For 15 crystals that contain niobium we calculated the densities of states near the Fermi level with PBEsol in SIESTA, and the results are in the table below. The crystal structures had been relaxed with r2SCAN before these calculations. The mean atomic mass column is taken from the formula rather than from the calculations.

```
crystal    structure  mean atomic mass (u)  DOS within 0.2 eV of the Fermi level (states/eV per atom)
Ta5NbC3         P31m                   115                                                      0.260
NbWSi2Ge2       Amm2                    80                                                      0.269
HfTiNbN3        I4mm                    60                                                      0.327
Hf2NbVC4        Pmmm                    69                                                      0.397
NbSnPb2O6     P4/mmm                    72                                                      0.404
Nb4N3         I4/mmm                    59                                                      0.409
TiNbCu4         Amm2                    66                                                      0.655
Nb3Ru           Cmcm                    95                                                      0.680
TiTaNb2C2       P3m1                    73                                                      0.723
TiNbMo4         P2/m                    87                                                      0.760
Hf5NbC3         P31m                   113                                                      0.838
TaNb4C5         Amm2                    61                                                      0.845
Ti5NbC3         P31m                    41                                                      0.883
NbMoSi2         R-3m                    61                                                      0.894
Nb3Si          Pm-3n                    77                                                      1.354
```

Of all crystals in the table, Nb3Si has the highest density of states near the Fermi level (1.354 states/eV per atom) and Ta5NbC3 the lowest density of states near the Fermi level (0.260 states/eV per atom). There is no clear pattern linking the mean atomic mass to the density of states near the Fermi level in this table. With a density of states near the Fermi level of 0.838 states/eV per atom for Hf5NbC3 and 0.845 states/eV per atom for TaNb4C5, the two are almost equal there, yet the mean atomic mass is 113 u against 61 u.